The minimum direct gap, formation energy and density of 9 crystals that contain selenium are given in the table. All of them were obtained from calculations with AM05 in SIESTA.

```
crystal        structure  minimum direct gap (eV)  formation energy (eV/atom)  density (g/cm³)
Hg3Pb3TeSe2S3       P31m                      0.9                       −0.31            6.974
TlBiSeS             C2/m                      0.3                       −0.46            7.659
Zn5TeSe2S2         I-4m2                      1.2                       −0.55            4.927
Cd2SeS             P-4m2                      0.9                       −0.60            5.294
Sc2GeTe3Se          Imm2                      0.2                       −0.91            5.519
Na4SeS            P4/mmm                      2.3                       −1.08            2.241
Na2SeO4             Cmcm                      3.1                       −1.14            3.076
Mg6Se5S             P3m1                      2.8                       −1.24            3.013
ZnBe3SeO3             Pm                      0.7                       −1.74            4.161
```

There is a tendency for a higher formation energy to go with a higher density. It is a tendency, not a strict rule. The tendency does not hold for Na4SeS and ZnBe3SeO3. Although Na4SeS has a higher formation energy (−1.08 eV/atom against −1.74 eV/atom), its density (2.241 g/cm³) is lower than that of ZnBe3SeO3 (4.161 g/cm³). A further case is Zn5TeSe2S2 compared with Sc2GeTe3Se. Its formation energy is higher, −0.55 eV/atom rather than −0.91 eV/atom, while its density is lower, 4.927 g/cm³ rather than 5.519 g/cm³.